# Volume per atom and density of crystals that contain nickel, calculated values

For 9 crystals that contain nickel, the volume per atom and density were computed with PBE in VASP 6.6.1. The table shows them.

```
crystal     structure  volume per atom (Å³)  density (g/cm³)
CoNi3Si8         Cmmm                  13.2             4.83
Al3CoNi2         Cmmm                  12.0             5.96
In3NiSn            Cm                  23.6             7.33
Ga2Ni3Sb2        C2/m                  17.3             7.68
Co2NiAg        P4/mmm                  12.6             9.36
Al2Ni2PtRu       P4mm                  13.0             9.98
LuNi4Sn         F-43m                  14.3            10.21
Ni3Ru7           Amm2                  13.0            11.29
NiHg           P4/mmm                  15.7            13.68
```

The density ranges from 4.83 g/cm³ for CoNi3Si8 to 13.68 g/cm³ for NiHg. For this set, the volume per atom and the density appear unrelated.

The relation used here: density equals mean atomic mass divided by volume per atom. With the mass in u and the volume in Å³, a factor of 1.6605 converts the result to g/cm³. The mean density is 6.72 g/cm³ for the 3 crystals that contain cobalt and 10.03 g/cm³ for the remainder.